Calculations with PBE in SIESTA 5.4.2 provide the work function and density of states near the Fermi level of the 14 films that contain tantalum gathered in the table below. It should be said that the structures were not relaxed in these calculations but had been relaxed beforehand with PBEsol.

\begin{tabular}{lrrrr}
\hline
crystal & crystal structure & film & work function (eV) & DOS within 0.2 eV of the Fermi level (states/eV per atom) \\
\hline
Ta2W3(010) & Fmmm & 4.6 Å & 4.39 & 1.25 \\
TiTaCo2Si2(100) & Pmn2\_1 & 7.3 Å & 4.27 & 1.06 \\
Ta2BP(11-20) & R-3m & 5.0 Å & 4.21 & 0.59 \\
Ta2NbRu3(110) & P4/mmm & 6.4 Å & 4.18 & 0.74 \\
TaVRu2(110) & P4/mmm & 4.1 Å & 4.18 & 1.22 \\
Ta2CoMo(110) & Heusler & 4.4 Å & 4.08 & 1.30 \\
TiTaAl4(010) & Amm2 & 7.8 Å & 4.06 & 0.50 \\
Ta5Al4Ge6(0001) & – & 11 Å, Al at the surface & 3.91 & 0.60 \\
Ta9Ga4B2(100) & – & 10 Å, B at the surface & 3.81 & 0.68 \\
TaNbN2(100) & Imm2 & 7.3 Å & 3.79 & 0.50 \\
TaN(10-10) & P-62m & 10.5 Å & 3.35 & 0.42 \\
TaNbC2(11-20) & P-6m2 & 6.1 Å & 3.34 & 0.41 \\
ZrTaN(100) & P4/nmm & 6.2 Å & 3.29 & 1.02 \\
TaC(001) & – & 9 Å, Ta at the surface & 3.28 & 0.31 \\
\hline
\end{tabular}

The largest work function in the table belongs to Ta2W3(010) and the smallest to TaC(001), the two values being 4.39 eV and 3.28 eV. Comparing the density of states near the Fermi level with the work function, one finds that the two mostly rise together, a higher density of states near the Fermi level going with a larger work function in most of the table.

The tendency does not hold everywhere. Compared with TiTaAl4(010), ZrTaN(100) has the higher density of states near the Fermi level (1.02 states/eV per atom against 0.50 states/eV per atom) but a work function that is smaller, 3.29 eV against 4.06 eV. A mean work function of 3.48 eV is found for the 3 crystals that contain nitrogen, and of 3.97 eV for the rest.